# Calculated values of band gap, lattice parameter c and volume per atom for crystals of space group R-3m that contain fluorine

Using LDA in SIESTA 5.4.2, we calculate the band gap, lattice parameter c and volume per atom for each of 8 crystals of space group R-3m that contain fluorine. The table shows the values.

<table>
<tr><th>crystal</th><th>band gap (eV)</th><th>c (Å)</th><th>volume per atom (Å³)</th></tr>
<tr><td>YAgF4</td><td>2.0</td><td>18.95</td><td>13.659</td></tr>
<tr><td>Cd2NF</td><td>0.0</td><td>16.27</td><td>13.706</td></tr>
<tr><td>SrCdF4</td><td>4.1</td><td>18.97</td><td>13.882</td></tr>
<tr><td>BaZnF4</td><td>3.9</td><td>17.77</td><td>14.029</td></tr>
<tr><td>NaBiF4</td><td>4.3</td><td>18.15</td><td>14.190</td></tr>
<tr><td>KYF4</td><td>7.3</td><td>20.12</td><td>14.790</td></tr>
<tr><td>NaTlF2</td><td>2.3</td><td>18.10</td><td>15.341</td></tr>
<tr><td>RbYF4</td><td>7.1</td><td>21.21</td><td>15.807</td></tr>
</table>

In most cases, a larger band gap goes with a larger lattice parameter c. BaZnF4 and YAgF4 go against this tendency. The band gap of BaZnF4 is larger (3.9 eV against 2.0 eV), yet its lattice parameter c is smaller (17.77 Å against 18.95 Å). RbYF4 has the largest lattice parameter c in the table, 21.21 Å, and Cd2NF has the smallest lattice parameter c, 16.27 Å.